For this exercise we computed the densities of states near the Fermi level of 8 crystals that contain titanium with TASK, using VASP 6.6.1, and collected the results in the following table. The crystal structures used here had been relaxed beforehand with r2SCAN. Keep in mind that the mean atomic mass needs no calculation at all: the formula alone determines it.

| crystal | structure | mean atomic mass (u) | DOS within 0.2 eV of the Fermi level (states/eV per atom) |
|---|---|---|---|
| TiCoN2 | P3m1 | 34 | 0.434 |
| Ba2TiTaO6 | Fm-3m | 60 | 0.240 |
| HfTi2NbN4 | P4/mmm | 53 | 0.362 |
| TiSe2 | rutile | 69 | 0.087 |
| TiPbSe3 | cubic perovskite | 98 | 0.283 |
| Ti4O | Pm-3m | 41 | 0.649 |
| TiGa5Cu2 | I4/mmm | 65 | 0.239 |
| TiMn2Ga5 | I4/mmm | 63 | 0.280 |

The density of states near the Fermi level ranges from 0.087 states/eV per atom for TiSe2 up to 0.649 states/eV per atom for Ti4O. If you plot the mean atomic mass against the density of states near the Fermi level, most points follow a falling trend, so a higher density of states near the Fermi level usually means a lower mean atomic mass.

You can see an exception in TiPbSe3 and Ba2TiTaO6: TiPbSe3 has the higher density of states near the Fermi level of the two, 0.283 states/eV per atom compared with 0.240 states/eV per atom, and still its mean atomic mass (98 u) is higher than that of Ba2TiTaO6 (60 u). In density of states near the Fermi level, TiPbSe3 and TiMn2Ga5 hardly differ (0.283 states/eV per atom against 0.280 states/eV per atom). In mean atomic mass, however, they do: 98 u for TiPbSe3, 63 u for TiMn2Ga5.